The following table collects the calculated elastic constant C13, minimum optical phonon frequency, Debye temperature and shear modulus of 16 crystals of four elements. The calculations were carried out in UPET at the PET-OMat-S level.

```
crystal	structure	C13 (GPa)	min. optical phonon at Γ (cm⁻¹)	elastic Debye temperature (K)	shear modulus (GPa)
Hf2TiMoN4	I4/mmm	133	-178.9	484.2	110.11
SrLuFe2O5	P4/mmm	64	-34.7	425.6	59.20
Nb2BiAsS4	P-3m1	44	26.4	272.2	29.78
Al2Ga2Sb3As	R3m	24	37.3	277.3	30.35
Fe7CoNi5Pt	P4mm	101	44.7	446.2	90.59
HfTi3AlN3	P-3m1	117	56.0	619.1	124.91
AlGa2AsP2	P3m1	33	67.2	404.3	45.00
TiTaCrN3	P3m1	196	68.2	547.6	113.38
CoNi2PtSi8	P4mm	127	73.6	367.9	41.22
V4MoAs4C	P3m1	137	80.6	509.7	100.04
Co3W3SiGe2	P-62m	185	82.1	412.6	108.28
AlGaIn2O6	P-6m2	121	86.2	535.0	80.10
KCrSeS	R3m	26	101.8	333.6	30.45
CaLi4MgSi2	R3m	19	109.4	443.2	20.88
Mg4TiSiO8	P3m1	61	124.4	587.7	49.84
ZnGa2SnN4	I-42m	113	157.5	522.7	84.06
```

The elastic constant C13 and the shear modulus tend to rise together across the table. An exception is CoNi2PtSi8 compared with Fe7CoNi5Pt. Although CoNi2PtSi8 has the higher elastic constant C13, 127 GPa against 101 GPa, its shear modulus of 41.22 GPa is lower than the 90.59 GPa of Fe7CoNi5Pt. The 4 crystals that contain nitrogen have a mean elastic constant C13 of 140 GPa. For the remaining crystals the mean is 78 GPa.

Following the usual convention, an imaginary frequency is entered in the table as a negative number, and any such entry indicates that the structure in this form is not stable.